## Table of surface energy, ionisation energy and minimum direct gap for films with (110) faces

The values in the table are computed ones: the surface energy, ionisation energy and minimum direct gap of 11 films with (110) faces, from PBEsol runs in VASP 6.6.1.

```
crystal,crystal structure,film,surface energy (J/m²),ionisation energy (eV),minimum direct gap (eV)
HfTiO4(110),C2/m,3.6 Å,0.661,7.6,3.865
TiO2(110),C2/m,7.1 Å,0.649,7.4,2.928
Ta2O5(110),Cmmm,11.0 Å,0.697,6.5,2.777
ZnS(110),zinc blende,17.1 Å,0.526,6.0,2.271
SnSeS(110),I4_1md,10.6 Å,0.339,5.8,0.513
RbCl(110),CsCl type,13.7 Å,0.192,5.5,4.336
InAlN2(110),I-42d,10.0 Å,1.921,5.4,1.204
ZnGeP2(110),I-42d,7.7 Å,0.862,5.3,1.047
ZnSiAs2(110),I-42d,7.9 Å,0.750,5.1,0.840
AlGaInSb2P(110),C222_1,11.5 Å,0.619,4.4,0.713
ScPdSb(110),half-Heusler,4.4 Å,1.312,4.0,0.496
```

The ionisation energy and the minimum direct gap broadly move together here. Where the ionisation energy is higher, the minimum direct gap is mostly larger too. Compare Ta2O5(110) with RbCl(110). Although Ta2O5(110) has a higher ionisation energy (6.5 eV versus 5.5 eV), its minimum direct gap is smaller (2.777 eV versus 4.336 eV). For the 3 crystals that contain oxygen, the minimum direct gap averages 3.190 eV, compared with 1.427 eV for all the others. The largest minimum direct gap belongs to RbCl(110) (4.336 eV), the smallest minimum direct gap to ScPdSb(110) (0.496 eV).